Results for crystals that contain bromine: degree of spin polarisation near the Fermi level, maximum atomic spin moment and density

Calculated values of degree of spin polarisation near the Fermi level, maximum atomic spin moment and density are given below for 10 crystals that contain bromine. All were obtained with rVV10 in the unnamed plane-wave code.

```
crystal     structure  degree of spin polarisation (%)  max. spin moment of an atom (μB)  density (g/cm³)
CrCuBr4          P2/m                               87                              2.87             4.85
ReSbBr          P-6m2                               21                              0.82             9.22
FeNi2Br5Cl       P3m1                              100                              3.47             4.77
Mg2FeBr5Cl       P3m1                              100                              3.47             3.90
VMoBr6          P-31m                               73                              1.67             4.65
ScVBr6          P-31m                              100                              1.74             4.07
TiGaS2Br2        Pmm2                               66                              0.64             3.96
FeBr2       CdI2 type                              100                              3.47             4.77
MnFePBr          Pmm2                               44                              2.36             4.95
RuPBr           P-6m2                               21                              2.83             5.32
```

- Of the crystals listed, ReSbBr has the highest density, at 9.22 g/cm³, and Mg2FeBr5Cl the lowest, at 3.90 g/cm³.
- On the whole, the density is lower where the degree of spin polarisation near the Fermi level is higher, although the tendency is not strict.
- The tendency does not hold for FeNi2Br5Cl compared with TiGaS2Br2. With degree of spin polarisation near the Fermi level values of 100 % and 66 %, their densities are 4.77 g/cm³ and 3.96 g/cm³, so the density of FeNi2Br5Cl is higher.